**Films that contain indium: calculated surface energy and band gap**

For 12 films that contain indium I computed surface energy and band gap at the LDA level in GPAW 26.7.0. The table gives the values.

```
crystal,crystal structure,film,surface energy (J/m²),band gap (eV)
GaInTe2(11-20),R-3m,4.2 Å,0.3,0.4
InAlSb2(11-20),R3m,4.4 Å,0.5,1.2
In2O3(0001),R-3c,9.6 Å,1.4,1.5
InAu3(100),Pmmn,9.4 Å,1.0,0.0
In2S3(11-20),R-3,6.5 Å,0.4,1.6
Li5InTl(11-20),R3m,6.8 Å,0.8,0.0
AlInSbN(11-20),R3m,5.8 Å,0.6,0.0
AlIn2As2P(010),Cm,8.2 Å,0.8,1.2
InCuO2(11-20),P6_3/mmc,4.9 Å,1.1,0.3
GaInBi2(001),P-4m2,9.5 Å,0.3,0.0
ScInCu2O4(010),C2/m,6.4 Å,1.1,1.0
InP(10-10),wurtzite,7.1 Å,0.7,1.1
```

I see no clear relation between the surface energy and the band gap in this table. For the 3 crystals that contain oxygen, the surface energy averages 1.2 J/m². For all other crystals in the table it averages 0.6 J/m².